**Table of mean nearest-neighbour distance and surface energy for films with (010) faces**

This table holds the mean nearest-neighbour distance and surface energy that I calculated for 10 films with (010) faces. The calculations were done with MACE-MPA-0 in MACE.

\begin{tabular}{lrrrr}
\hline
crystal & crystal structure & film & mean nearest-neighbour distance (Å) & surface energy (J/m²) \\
\hline
WP2(010) & Cmc2\_1 & 11.1 Å & 2.28 & 1.21 \\
SiC(010) & Cm & 8.4 Å & 1.72 & 1.14 \\
MgCd3O4(010) & Amm2 & 4.3 Å & 2.09 & 1.59 \\
In2Ni3Sb2(010) & Cm & 6.1 Å & 2.56 & 0.87 \\
AuPdSn8(010) & C222 & 17.3 Å & 2.82 & 0.35 \\
CuPtSn2(010) & Pnnm & 7.1 Å & 2.66 & 0.70 \\
Li2AlGaO4(010) & C2/m & 4.3 Å & 1.88 & 1.77 \\
Ga3Sb2As(010) & Imm2 & 6.4 Å & 2.53 & 0.40 \\
Al2GaSb3(010) & Imm2 & 6.6 Å & 2.66 & 0.50 \\
MgHgS2(010) & Cm & 6.2 Å & 2.46 & 0.37 \\
\hline
\end{tabular}

I find the highest surface energy for Li2AlGaO4(010) (1.77 J/m²) and the lowest for AuPdSn8(010) (0.35 J/m²). On the whole, a higher surface energy goes with a smaller mean nearest-neighbour distance in this table. An exception is CuPtSn2(010): its surface energy (0.70 J/m²) is higher than that of MgHgS2(010) (0.37 J/m²), yet its mean nearest-neighbour distance (2.66 Å) is larger than that of MgHgS2(010) (2.46 Å).